Listed here are 8 crystals that contain selenium together with their longitudinal speed of sound and Young's modulus, each value having been calculated at the bond-order level in LAMMPS 22 Jul 2025.

| crystal | structure | longitudinal speed of sound (km/s) | Young's modulus (GPa) |
|---|---|---|---|
| Cd4TeSe3 | P-43m | 3.3 | 43.21 |
| Cd2TeSe | P-4m2 | 3.4 | 49.28 |
| Cd2TeSe | P3m1 | 3.4 | 47.20 |
| Cd5Te4Se | R3m | 3.2 | 44.11 |
| Cd2TeSe | Pmn2_1 | 3.4 | 48.22 |
| Cd4Te3Se | P-43m | 3.3 | 46.35 |
| CdSe | zinc blende | 3.7 | 49.69 |
| Cd2TeSe | R3m | 3.4 | 46.62 |

The extremes of the Young's modulus in this set are CdSe, at 49.69 GPa, and Cd4TeSe3, at 43.21 GPa, the former being the highest and the latter the lowest. A higher Young's modulus is usually accompanied by a higher longitudinal speed of sound in this table. An exception is Cd5Te4Se compared with Cd4TeSe3. Its Young's modulus is higher: 44.11 GPa versus 43.21 GPa. Its longitudinal speed of sound is lower: 3.2 km/s versus 3.3 km/s.